## A table of net spin moment per atom and volume per atom for crystals of space group I-4m2

For 13 crystals of space group I-4m2, the net spin moment per atom and volume per atom were calculated with PBE, using VASP. The results are gathered in the table below.

| crystal | net moment per atom (μB) | volume per atom (Å³) |
|---|---|---|
| ErTaO4 | 0.50 | 14.9 |
| Nb2Cr2Ni2C | 0.02 | 12.6 |
| ErVO4 | 0.50 | 13.6 |
| ErNiCuSi2 | 0.52 | 15.4 |
| ZnCdNi4O8 | 0.29 | 10.7 |
| NbMnN | 0.87 | 12.4 |
| Ta2V2Ni2B | 0.05 | 13.2 |
| MnS | 0.00 | 20.6 |
| LaMnCuGe2 | 0.72 | 18.9 |
| ZrTaCoSi2 | 0.33 | 16.0 |
| Ca2ZnNi7P3 | 0.00 | 13.9 |
| Mn4IrSi7 | 0.00 | 12.5 |
| MnMoN | 0.68 | 11.1 |

If we compare the volume per atom with the net spin moment per atom, no clear pattern appears in this set of crystals. Although Nb2Cr2Ni2C and NbMnN differ little in volume per atom (12.6 Å³ against 12.4 Å³), their net spin moments per atom are clearly apart: 0.02 μB against 0.87 μB.